Calculated density, volume per atom and minimum direct gap of crystals that contain sulfur

In the following table I have gathered the density, volume per atom and minimum direct gap of 7 crystals that contain sulfur, which were obtained from PBEsol+U calculations carried out in SIESTA. It should be said that the mean atomic mass does not come from the calculations but simply from the formula of each crystal.

| crystal | density (g/cm³) | volume per atom (Å³) | minimum direct gap (eV) | mean atomic mass (u) |
|---|---|---|---|---|
| Zr2HfTiS8 (P-4m2) | 4.71 | 19.54 | 0.606 | 55 |
| Zr2HfTiS8 (I-42m) | 4.63 | 19.86 | 0.733 | 55 |
| BaTiSO2 (P4/mmm) | 5.13 | 16.14 | 1.215 | 50 |
| CuInS2 (P6_3/mmc) | 4.45 | 22.60 | 1.247 | 61 |
| CaCo2S4 (spinel) | 3.72 | 18.26 | 1.519 | 41 |
| BaSrCu2S2F2 (P4mm) | 5.36 | 17.58 | 2.140 | 57 |
| MgSO4 (Cmcm) | 3.00 | 11.11 | 5.394 | 20 |

- In most cases, the crystals with a larger volume per atom are also the ones whose mean atomic mass is higher, so the two properties tend to rise together.
- Not all crystals fit this pattern, as the case of Zr2HfTiS8 (P-4m2) and BaSrCu2S2F2 shows: the volume per atom of Zr2HfTiS8 (P-4m2) is larger (19.54 Å³ against 17.58 Å³), while its mean atomic mass is lower (55 u against 57 u).
- Of all the crystals in the table, CuInS2 has the largest volume per atom at 22.60 Å³, while MgSO4 has the smallest volume per atom at 11.11 Å³.